Calculated values of minimum direct gap and formation energy are given for 10 crystals of four elements. The calculations used HSE06 in VASP 6.6.1. Unlike the other columns, the mean atomic mass comes from the formula alone.

| crystal | structure | minimum direct gap (eV) | mean atomic mass (u) | formation energy (eV/atom) |
|---|---|---|---|---|
| ScHfTaO6 | P4_2nm | 5.171 | 55.6 | -3.48 |
| BaHf2PbO6 | Imm2 | 5.146 | 79.8 | -3.11 |
| CaHf2PbO6 | Imm2 | 4.698 | 70.0 | -3.09 |
| ScZn2PN4 | I-4 | 4.454 | 32.8 | -0.84 |
| Mg2GeSnO6 | C2/m | 4.279 | 33.6 | -2.06 |
| Li2ScInS4 | P222_1 | 3.838 | 37.7 | -1.41 |
| AlAgHg2S4 | I-42m | 1.601 | 83.0 | -0.55 |
| SrSc2TiO6 | P4/mmm | 1.166 | 32.1 | -2.60 |
| Ba4BiPO | I4mm | 1.149 | 115.0 | -1.60 |
| MgSn2Pb2Se5 | Imm2 | 0.644 | 107.1 | -0.65 |

AlAgHg2S4 has the highest formation energy (-0.55 eV/atom), while ScHfTaO6 has the lowest formation energy (-3.48 eV/atom). The formation energy and the minimum direct gap broadly run in opposite directions: crystals with a higher formation energy generally have a smaller minimum direct gap. ScZn2PN4 and SrSc2TiO6 run against this: ScZn2PN4 has the higher formation energy (-0.84 eV/atom against -2.60 eV/atom), yet its minimum direct gap is larger, 4.454 eV against 1.166 eV. The 3 crystals that contain hafnium have a mean formation energy of -3.23 eV/atom, against -1.39 eV/atom for the others.